This table reports the volume per atom, formation energy and lattice parameter b of 8 crystals of space group Ama2, calculated with r2SCAN using GPAW 26.7.0.

| crystal | volume per atom (Å³) | formation energy (eV/atom) | b (Å) |
|---|---|---|---|
| SiO2 | 15.13 | -2.9268 | 8.808 |
| Ta2NbSb | 18.36 | -0.2318 | 7.455 |
| Cu2HgSnTe4 | 30.21 | -0.1886 | 8.826 |
| SiGe | 21.46 | 0.0172 | 11.109 |
| TaW | 17.28 | 0.0787 | 7.306 |
| W3Mo | 16.11 | 0.0999 | 7.133 |
| TaW2Mo | 16.66 | 0.1051 | 7.211 |
| WMo | 16.04 | 0.1115 | 7.124 |

Of all entries, SiO2 has the lowest formation energy at -2.9268 eV/atom, whereas WMo reaches 0.1115 eV/atom, the highest formation energy listed. There is a general tendency for the lattice parameter b to be smaller where the formation energy is higher. This does not hold for SiGe compared with SiO2. With a higher formation energy, 0.0172 eV/atom versus -2.9268 eV/atom, SiGe nonetheless has a larger lattice parameter b, 11.109 Å versus 8.808 Å. The 4 crystals that contain tungsten have a mean formation energy of 0.0988 eV/atom, compared with -0.8325 eV/atom for the rest.